# Crystals that contain yttrium: effective hole mass, band gap and effective electron mass

We use CP2K 2026.2 with PBEsol to calculate the effective hole mass, band gap and effective electron mass of 12 crystals that contain yttrium. The table shows the results. Before these calculations, we relax the crystal structures with PBE.

```
crystal	hole mass (mₑ)	band gap (eV)	electron mass (mₑ)
LuYTa2O8 (P2)	2.767	4.062	2.00
Y2TaNbO8 (P-4m2)	2.721	1.759	0.46
LaYAl2O6 (I-42m)	1.039	3.503	0.58
YAlN2 (C2/m)	1.030	1.946	0.32
Y2SO2 (P-3m1)	0.979	2.842	0.65
YAl3B2N6 (P3m1)	0.757	2.207	1.48
LuYAl2O6 (P4/mmm)	0.728	2.843	0.44
YSc2GaN4 (R3m)	0.651	0.471	0.32
YTlSeO (Pmm2)	0.502	0.390	0.43
Y2Sc3GaN6 (Cm)	0.496	0.361	0.25
YSc3Al2N6 (C2)	0.393	0.435	0.30
YSc2AlN4 (I-4m2)	0.324	0.332	0.21
```

As a rule, the table shows a larger band gap for crystals whose effective electron mass is larger. YAl3B2N6 does not follow this trend. Its effective electron mass is larger than that of LaYAl2O6 (1.48 mₑ against 0.58 mₑ), but its band gap is smaller (2.207 eV against 3.503 eV). For the band gap, we find a mean of 0.400 eV among the 4 crystals that contain scandium and a mean of 2.444 eV among the others. The largest band gap we find is that of LuYTa2O8, 4.062 eV, and the smallest band gap is that of YSc2AlN4, 0.332 eV.